The ionisation energy and band gap of 6 films with (010) faces were calculated with HSE06@PBE by means of GPAW 26.7.0. The values are reported in the table below. Relaxation of the crystal structures had been carried out with PBEsol before the present calculations were made.

| crystal | crystal structure | film | ionisation energy (eV) | band gap (eV) |
|---|---|---|---|---|
| SiO2(010) | Pna2_1 | 10.6 Å | 9.395 | 5.6 |
| ZrHfO4(010) | P2_1/c | 9.7 Å | 8.877 | 6.1 |
| MgZnCdO3(010) | Cm | 6.6 Å | 7.086 | 3.0 |
| Mg3Zn2O5(010) | Immm | 4.2 Å | 6.539 | 4.0 |
| InAlN2(010) | – | 12 Å, In at the surface | 6.019 | 2.1 |
| SiGe(010) | Imm2 | 5.9 Å, H-capped | 5.048 | 2.1 |

The ionisation energy tends to be higher where the band gap is larger. An exception is provided by ZrHfO4(010) and SiO2(010). The band gap is larger for ZrHfO4(010), at 6.1 eV compared with 5.6 eV, yet the ionisation energy of ZrHfO4(010) is lower, at 8.877 eV compared with 9.395 eV.